**Results for crystals that contain caesium: volume per atom, density and formation energy**

Each of the 13 crystals that contain caesium in the table was calculated with PET-MAD-S 1.6 in UPET 0.3.1, and the table gives the resulting volume per atom, density and formation energy.

```
crystal             volume per atom (Å³)  density (g/cm³)  formation energy (eV/atom)
CsKCa2Sb2 (Pmmm)                    45.7             3.00                       -0.70
CsCl (rock salt)                    42.7             3.28                       -2.26
Cs2SI3Br3 (R3m)                     38.7             4.38                       -0.99
Cs2HgS2 (Pbam)                      37.4             4.71                       -1.06
CsHgBr3 (P6_3/mmc)                  36.1             5.27                       -1.30
CsPbCl3 (Amm2)                      35.6             4.17                       -1.80
CsPbCl3 (Pnma)                      33.8             4.39                       -1.79
Cs2TiCl6 (Fm-3m)                    30.4             3.20                       -2.17
Cs2NaF3 (P-3m1)                     21.6             4.44                       -2.80
Cs2InAgClF5 (I4mm)                  20.8             4.95                       -2.46
CsTiCuN2 (P-4m2)                    17.8             5.07                       -0.67
Cs2LiGaHF5 (Cm)                     16.9             4.30                       -2.64
CsAsF6 (R-3)                        16.8             3.97                       -2.69
```

Sorting the crystals by volume per atom does not bring any clear order into their densities. Density is the mean atomic mass divided by the volume per atom. With the mass in u and the volume in Å³, multiplying this ratio by 1.6605 gives the density in g/cm³. Although the volume per atom of CsHgBr3 (36.1 Å³) is close to that of CsPbCl3 (Amm2) (35.6 Å³), the two differ noticeably in density, with 5.27 g/cm³ against 4.17 g/cm³.